## Table: density of states near the Fermi level and work function of films with (11-20) faces

For 11 films with (11-20) faces, we calculated the density of states near the Fermi level and work function with RPBE, using SIESTA 5.4.2. The results are collected in the following table. The atomic positions and cell shapes were relaxed with PBEsol first.

```
crystal            crystal structure   film  DOS within 0.2 eV of the Fermi level (states/eV per atom)  work function (eV)
CaSi2(11-20)                    R-3m  7.7 Å                                                        0.3                3.16
Ti2CO(11-20)                    R-3m  9.0 Å                                                        0.4                2.69
FeNi(11-20)                  WC type  4.9 Å                                                        1.0                3.75
Cd2NF(11-20)                    R-3m  3.5 Å                                                        0.3                3.95
La2CuAgSi2(11-20)              P-6m2  6.4 Å                                                        0.8                3.15
Al3Cu4(11-20)                   R-3m  4.0 Å                                                        0.4                4.07
Mo2N(11-20)                     R-3m  5.8 Å                                                        0.7                3.53
TaNbC2(11-20)                  P-6m2  6.1 Å                                                        0.4                3.27
CuAuSn2(11-20)                 P-3m1  6.3 Å                                                        0.6                4.02
CoNiCu(11-20)                   P3m1  3.7 Å                                                        1.2                3.98
Li4InAg2Bi(11-20)                R3m  7.0 Å                                                        0.3                3.37
```

If you sort the crystals by work function, the density of states near the Fermi level does not rise or fall in any clear pattern. The largest work function in the table belongs to Al3Cu4(11-20), with 4.07 eV, and the smallest to Ti2CO(11-20), with 2.69 eV.